# Band gaps for a set of crystals that contain zirconium

We consider here 15 crystals that contain zirconium, whose band gaps were computed with HSE06@PBE in GPAW and are listed in the table that follows. Structural relaxation had been carried out in advance with PBEsol. The mean atomic mass requires no calculation, being determined by the composition.

\begin{tabular}{lrr}
\hline
crystal & band gap (eV) & mean atomic mass (u) \\
\hline
ZrSiO4 (Cmc2\_1) & 6.486 & 30.6 \\
Sr2ZrGeO6 (Fm-3m) & 6.341 & 43.5 \\
Sr2ZrHfO6 (P4/mcc) & 5.751 & 54.1 \\
BaCaZrHfO6 (F-43m) & 5.308 & 54.3 \\
BaSrZrHfO6 (P4/nmm) & 5.267 & 59.1 \\
Sr2ZrSnO6 (P4/m) & 5.176 & 48.1 \\
Sr2ZrO4 (I4/mmm) & 5.126 & 47.2 \\
BaZrSi2O7 (Imma) & 4.092 & 36.1 \\
LiZr2BiO6 (C2/m) & 3.914 & 49.4 \\
BaZrCl2O2 (P4mm) & 3.751 & 55.2 \\
ZrWN2O2 (C2/m) & 2.389 & 55.8 \\
ZrSnSe2S2 (P-4) & 1.977 & 72.0 \\
Zr3Hf3N8 (R-3m) & 1.861 & 65.8 \\
Zr3HfSe8 (P-43m) & 1.528 & 90.3 \\
Zr3HfSe8 (Pm) & 1.380 & 90.3 \\
\hline
\end{tabular}

The band gap and the mean atomic mass broadly move in opposite directions: where the one is larger, the other is usually lower. Compare Sr2ZrHfO6 with BaZrSi2O7. With 5.751 eV against 4.092 eV, Sr2ZrHfO6 has a larger band gap, yet its mean atomic mass of 54.1 u is higher than the 36.1 u of BaZrSi2O7. The band gap ranges from 1.380 eV for Zr3HfSe8 (Pm) to 6.486 eV for ZrSiO4. The 11 crystals that contain oxygen have a mean band gap of 4.873 eV, the remainder one of 1.687 eV.